Calculated layer spacing, mean nearest-neighbour distance and interlayer binding energy for sheets that contain antimony

Here you will find 9 sheets that contain antimony, each with its layer spacing, mean nearest-neighbour distance and interlayer binding energy as calculated in UPET at the PET-MAD-S 1.6+D3(BJ) level.

| crystal | form | layer spacing (Å) | mean nearest-neighbour distance (Å) | binding energy of the two layers (J/m²) |
|---|---|---|---|---|
| BiSbS3 | turned 180°, S over S | 10.10 | 2.7270 | 0.169 |
| BiSbTeSe2 | turned 180°, Se over Se | 10.82 | 2.8909 | 0.176 |
| BiSbTe3 | turned 180°, Te over Te | 11.56 | 3.0502 | 0.178 |
| BiSbTe2Se | turned 180°, Te over Te | 11.19 | 3.0083 | 0.189 |
| SbAsTeSe2 | parallel, Se over As | 9.75 | 2.7710 | 0.344 |
| Sb2TeSe2 | parallel, Se over Se | 9.85 | 2.9021 | 0.359 |
| GaSbSe2S | parallel, Se over Se | 9.14 | 2.6207 | 0.385 |
| ScSbTe3 | turned 180°, Te over a deeper Te | 10.36 | 2.9301 | 0.388 |
| ScSbTeSe2 | parallel, Te over Sb | 9.88 | 2.8061 | 0.409 |

A larger layer spacing tends to come with a larger mean nearest-neighbour distance in this table. BiSbS3 does not fit this tendency. Its layer spacing is larger than that of Sb2TeSe2 (10.10 Å against 9.85 Å), yet its mean nearest-neighbour distance is smaller (2.7270 Å against 2.9021 Å). Of all the crystals listed, BiSbTe3 comes out with the largest layer spacing (11.56 Å), while GaSbSe2S has the smallest (9.14 Å).